The table below lists the transverse speed of sound, Poisson's ratio and maximum zone-centre phonon frequency without LO shift of 11 crystals that contain cadmium, all calculated with PBEsol in the unnamed plane-wave code.

```json
[
  {"crystal": "Zn2CdHgSe4 (R3m)", "transverse speed of sound (km/s)": 1.77, "Poisson's ratio": 0.35, "max. phonon at Γ, no LO shift (cm⁻¹)": 222.2},
  {"crystal": "CdPbO3 (R-3)", "transverse speed of sound (km/s)": 2.08, "Poisson's ratio": 0.36, "max. phonon at Γ, no LO shift (cm⁻¹)": 525.4},
  {"crystal": "SrCd2O3 (Immm)", "transverse speed of sound (km/s)": 2.37, "Poisson's ratio": 0.34, "max. phonon at Γ, no LO shift (cm⁻¹)": 552.7},
  {"crystal": "YCd3 (Fm-3m)", "transverse speed of sound (km/s)": 1.82, "Poisson's ratio": 0.33, "max. phonon at Γ, no LO shift (cm⁻¹)": 160.9},
  {"crystal": "MgZnCd2Te4 (Amm2)", "transverse speed of sound (km/s)": 1.69, "Poisson's ratio": 0.34, "max. phonon at Γ, no LO shift (cm⁻¹)": 256.6},
  {"crystal": "CdCu2SiSe2S2 (Fmm2)", "transverse speed of sound (km/s)": 2.35, "Poisson's ratio": 0.34, "max. phonon at Γ, no LO shift (cm⁻¹)": 457.4},
  {"crystal": "ZnCdCu2O4 (P4/mmm)", "transverse speed of sound (km/s)": 2.37, "Poisson's ratio": 0.39, "max. phonon at Γ, no LO shift (cm⁻¹)": 564.0},
  {"crystal": "BeCdSi2As4 (I-4)", "transverse speed of sound (km/s)": 3.01, "Poisson's ratio": 0.26, "max. phonon at Γ, no LO shift (cm⁻¹)": 478.0},
  {"crystal": "Cd2SbCl (R3m)", "transverse speed of sound (km/s)": 0.85, "Poisson's ratio": 0.44, "max. phonon at Γ, no LO shift (cm⁻¹)": 180.3},
  {"crystal": "CaCdBiF (P4/nmm)", "transverse speed of sound (km/s)": 1.61, "Poisson's ratio": 0.32, "max. phonon at Γ, no LO shift (cm⁻¹)": 217.2},
  {"crystal": "AlCd2AuSe4 (I-42m)", "transverse speed of sound (km/s)": 1.61, "Poisson's ratio": 0.38, "max. phonon at Γ, no LO shift (cm⁻¹)": 336.1}
]
```

Crystals with a higher transverse speed of sound tend to have a higher maximum zone-centre phonon frequency without LO shift as well, although the trend is not without exceptions. The trend does not hold for YCd3 and AlCd2AuSe4. Although the transverse speed of sound of YCd3 is higher (1.82 km/s compared with 1.61 km/s), its maximum zone-centre phonon frequency without LO shift of 160.9 cm⁻¹ is lower than the 336.1 cm⁻¹ of AlCd2AuSe4. Of the crystals in the table, 3 contain oxygen. Their mean maximum zone-centre phonon frequency without LO shift is 547.4 cm⁻¹, while that of the rest is 288.6 cm⁻¹.